We calculated the change in volume per atom, gap between filled and empty levels and distance to the site's neighbours of 6 oxygen-doped crystals with r2SCAN+rVV10, using VASP 6.6.1, and collected the results in the table below.

| crystal | crystal structure | defect | change in volume (%) | gap between filled and empty levels (eV) | mean distance to neighbours (Å) |
|---|---|---|---|---|---|
| YSc2N3 | Pmmm | O-doped, cell of 24 atoms | -0.44 | 0.000 | 2.375 |
| Sc2AlN3 | P-3m1 | O-doped, cell of 24 atoms | -0.36 | 0.000 | 2.211 |
| GaIn3N4 | P3m1 | O-doped, cell of 32 atoms | 0.53 | 0.000 | 2.139 |
| GeSe | Pnma | O-doped, cell of 32 atoms | -1.57 | 1.164 | 1.999 |
| ReNCl4 | I4 | O-doped, cell of 24 atoms | 0.50 | 0.128 | 1.707 |
| C | R-3m | O-doped, cell of 32 atoms | -0.92 | 0.393 | 1.484 |

Crystals with a larger gap between filled and empty levels tend to have a smaller distance to the site's neighbours, though not in every case. For O-doped GeSe against O-doped ReNCl4 it works the other way: the larger gap between filled and empty levels belongs to O-doped GeSe (1.164 eV against 0.128 eV), but the distance to the site's neighbours of O-doped GeSe is larger (1.999 Å against 1.707 Å).